Using VASP with r2SCAN, the mean nearest-neighbour distance and electron affinity were calculated for each of 11 films that contain oxygen, and the table records the results.

| crystal | crystal structure | film | mean nearest-neighbour distance (Å) | electron affinity (eV) |
|---|---|---|---|---|
| Ba2PdO3(001) | Immm | 19.8 Å | 2.26 | 2.100 |
| LiTaO2(11-20) | P6_3/mmc | 7.2 Å | 1.98 | 2.849 |
| Ca2PbO4(010) | Pbam | 4.9 Å | 2.18 | 2.926 |
| Sr2MgWO6(100) | I4/m | 8.2 Å | 1.99 | 3.407 |
| TiSbO3(11-20) | R3m | 5.6 Å | 1.91 | 3.424 |
| MgGeO2(001) | Pnma | 10.1 Å | 1.89 | 3.530 |
| Ga2O3(0001) | R-3c | 6.7 Å | 1.87 | 3.577 |
| ZrO2(100) | Pca2_1 | 10.5 Å | 2.03 | 3.618 |
| Cu2O(111) | Pn-3m | 7.2 Å | 1.84 | 4.130 |
| PbSbAsO6(11-20) | P312 | 7.8 Å | 1.89 | 4.404 |
| Ti2N2O(010) | Cc | 7.7 Å | 1.88 | 4.497 |

Of all entries, Ba2PdO3(001) had the largest mean nearest-neighbour distance (2.26 Å) and Cu2O(111) the smallest mean nearest-neighbour distance (1.84 Å). As a rule, though not without exceptions, the crystals with the larger mean nearest-neighbour distance were those with the smaller electron affinity. For ZrO2(100) compared with TiSbO3(11-20), the tendency was reversed. The mean nearest-neighbour distance was 2.03 Å against 1.91 Å, while the electron affinity was 3.618 eV against 3.424 eV, so ZrO2(100) had the larger mean nearest-neighbour distance and still the larger electron affinity. Another departure appeared when PbSbAsO6(11-20) was compared with Ga2O3(0001). Although PbSbAsO6(11-20) had a larger mean nearest-neighbour distance (1.89 Å versus 1.87 Å), the electron affinity we obtained for it, 4.404 eV, was larger than that of Ga2O3(0001), which was 3.577 eV.